Calculations with PET-OMAD-S, run in UPET, supply the Debye temperature and density of the 17 crystals that contain tantalum in the table.

```
crystal      structure  elastic Debye temperature (K)  density (g/cm³)
K2TaAsO6         Fm-3m                          677.3              6.2
Zr2TaNbN4           Cm                          585.4              9.6
TaW3Si8           P2/m                          551.6              9.7
ZrTaMoSi6           P2                          550.1              6.8
HfTaNbC3          I4mm                          539.2             11.9
HfTa2Nb2C5        Imm2                          535.4             11.7
HfTa4C5           C2/m                          496.7             14.3
TaNbVC2            R3m                          492.2              9.9
Hf2Ta2CN3        P-6m2                          486.4             14.3
HfTa2Si6          C222                          485.7              8.9
Ti3Ta3Si2B        P31m                          451.4              9.5
Ta2Nb2TeC2S     Pmn2_1                          448.9             10.4
TaNb2Al2W3          C2                          349.8             12.6
TaPt            P4/mmm                          327.1             19.7
Ta3Al            Pm-3n                          282.1             13.9
Ta2PtW          P4/mmm                          264.6             18.7
Ta8W            I4/mmm                          172.3             17.3
```

K2TaAsO6 has the lowest density of the set and TaPt the highest, with 6.2 g/cm³ and 19.7 g/cm³. The table shows a tendency for the Debye temperature to decrease as the density increases. HfTaNbC3 and Ti3Ta3Si2B run against this trend: HfTaNbC3 has the higher density (11.9 g/cm³ against 9.5 g/cm³), yet its Debye temperature is higher, 539.2 K against 451.4 K. The 4 crystals that contain silicon have a mean density of 8.7 g/cm³, the others one of 13.1 g/cm³.